# Table of basal-plane phonon-limited resistivity at 300 K, Drude plasma energy and mean nearest-neighbour distance for crystals that contain aluminium

For each of 12 crystals that contain aluminium, the table shows the basal-plane phonon-limited resistivity at 300 K, Drude plasma energy and mean nearest-neighbour distance. These figures were computed with PBEsol, using the unnamed plane-wave code.

\begin{tabular}{lrrrr}
\hline
crystal & structure & basal-plane phonon-limited resistivity at 300 K (μΩ cm) & Drude plasma energy (eV) & mean nearest-neighbour distance (Å) \\
\hline
Al3Ag & P-3m1 & 5.63 & 9.2 & 2.820 \\
Al3Pd2 & P-3m1 & 5.76 & 5.9 & 2.532 \\
Al3NiCu2 & P-3m1 & 6.91 & 6.6 & 2.501 \\
Al2Pt & CdI2 type & 9.15 & 6.4 & 2.601 \\
Al2NiPt & P4/mmm & 12.24 & 7.0 & 2.534 \\
SrAl4 & I4/mmm & 16.45 & 4.4 & 2.779 \\
BaAl4 & I4/mmm & 18.87 & 3.9 & 2.834 \\
V2Al & I4/mmm & 20.40 & 4.0 & 2.547 \\
Al4Co & I4/m & 20.45 & 5.1 & 2.641 \\
Al2PN & R-3m & 24.45 & 5.8 & 2.219 \\
CaAl2Si2 & P-3m1 & 31.88 & 2.4 & 2.600 \\
AlInP2 & R-3m & 53.84 & 5.5 & 2.581 \\
\hline
\end{tabular}

Crystals with a higher Drude plasma energy tend to have a lower basal-plane phonon-limited resistivity at 300 K. Not every crystal fits. AlInP2 has the higher Drude plasma energy (5.5 eV, against 3.9 eV for BaAl4) but the higher basal-plane phonon-limited resistivity at 300 K (53.84 μΩ cm, against 18.87 μΩ cm). Al2NiPt and Al3Pd2 form a further exception. For Al2NiPt the Drude plasma energy is 7.0 eV and for Al3Pd2 it is 5.9 eV, so Al2NiPt has the higher Drude plasma energy. Even so, the basal-plane phonon-limited resistivity at 300 K of Al2NiPt, 12.24 μΩ cm, is higher than that of Al3Pd2, 5.76 μΩ cm. The basal-plane phonon-limited resistivity at 300 K ranges from 5.63 μΩ cm for Al3Ag to 53.84 μΩ cm for AlInP2.